Using SevenNet 0.13.0 and SevenNet-l3i5+D3(BJ), we calculated the lattice parameter a and shear modulus for 8 crystals of space group P3m1 that contain iodine, and the table shows the results.

| crystal | a (Å) | shear modulus (GPa) |
|---|---|---|
| Sr2I3Br | 4.6942 | 5 |
| Pb2I3Br | 4.5286 | 5 |
| CaPb2I6 | 4.5199 | 6 |
| Sn2I3Br | 4.4388 | 5 |
| CdPb2I6 | 4.4266 | 5 |
| Ca2I3Br | 4.3938 | 6 |
| CuAgI2 | 4.3264 | 7 |
| ZnPb2I6 | 4.3157 | 4 |

Of all the crystals here, Sr2I3Br has the largest lattice parameter a (4.6942 Å) and ZnPb2I6 the smallest (4.3157 Å). Sorting the crystals by shear modulus does not bring any clear order to their lattice parameters a. Averaged over the 4 crystals that contain bromine, the lattice parameter a is 4.5138 Å. Averaged over all the others, it is 4.3971 Å.